Calculated refractive index and density for crystals that contain sodium

Below are refractive index and density of 9 crystals that contain sodium. None of the values is measured. They were computed in Quantum ESPRESSO 7.5 with PBE.

```
crystal  structure  long-wavelength refractive index  density (g/cm³)
NaLi3H4       Pmmm                              1.96            1.026
Na3SI        Pm-3m                              1.85            2.497
RbNa3H4      Pm-3m                              1.78            1.802
CsNaI2       P-3m1                              1.75            3.684
Rb3NaH4      Pm-3m                              1.72            2.387
Na4H3Cl      Pm-3m                              1.71            1.519
NaO          P-62m                              1.58            2.501
NaH2N         Fddd                              1.54            1.264
NaHF2         R-3m                              1.30            2.045
```

The refractive index spans from 1.30 for NaHF2 to 1.96 for NaLi3H4. The refractive index and the density show no clear relation in this table.